The workflow computed surface energy and band gap for 16 films that contain sulfur. It used r2SCAN as the method and the unnamed code as the program. The results are collected in the following table.

| crystal | crystal structure | film | surface energy (J/m²) | band gap (eV) |
|---|---|---|---|---|
| Sc6As2S(110) | C2/m | 10.6 Å | 1.49 | 0.000 |
| Zn2Cd2SeS3(11-20) | R3m | 8.0 Å | 0.42 | 2.243 |
| Zr2S(11-20) | CdI2 type | 10.6 Å | 1.76 | 0.000 |
| TaNb3S8(100) | Cmmm | 4.2 Å | 0.81 | 0.000 |
| Zn3Hg2SeS4(11-20) | R3m | 5.9 Å | 0.35 | 2.057 |
| Cd5TeSeS3(11-20) | R3m | 4.2 Å | 0.30 | 2.420 |
| SrSnS2(010) | P2_1/c | 17.5 Å | 0.29 | 1.888 |
| CdS(11-20) | wurtzite | 8.4 Å | 0.42 | 2.291 |
| CeS(110) | rock salt | 16.1 Å | 1.33 | 0.000 |
| KBiS2(10-10) | R-3m | 10.8 Å | 0.62 | 0.000 |
| Zn2SeS(11-20) | P3m1 | 3.9 Å | 0.35 | 3.433 |
| CoMo2S4(001) | C2/m | 10.8 Å | 2.09 | 0.000 |
| Ag2GeTeS2(100) | Imm2 | 8.3 Å | 0.28 | 1.307 |
| Ag2S3(100) | Fdd2 | 15.0 Å | 0.49 | 1.167 |
| Cu2GeTeS2(100) | Imm2 | 5.9 Å | 0.41 | 0.000 |
| KNa2SbS4(001) | I-42m | 7.8 Å | 0.22 | 2.879 |

The data show an inverse tendency. A larger band gap generally comes with a lower surface energy. CdS(11-20) and Ag2GeTeS2(100) are an example of an exception. Although the band gap of CdS(11-20) is larger, at 2.291 eV against 1.307 eV, its surface energy is higher, at 0.42 J/m² against 0.28 J/m². Consider the 4 crystals that contain selenium. Their band gap averages 2.538 eV. The remaining crystals average 0.794 eV.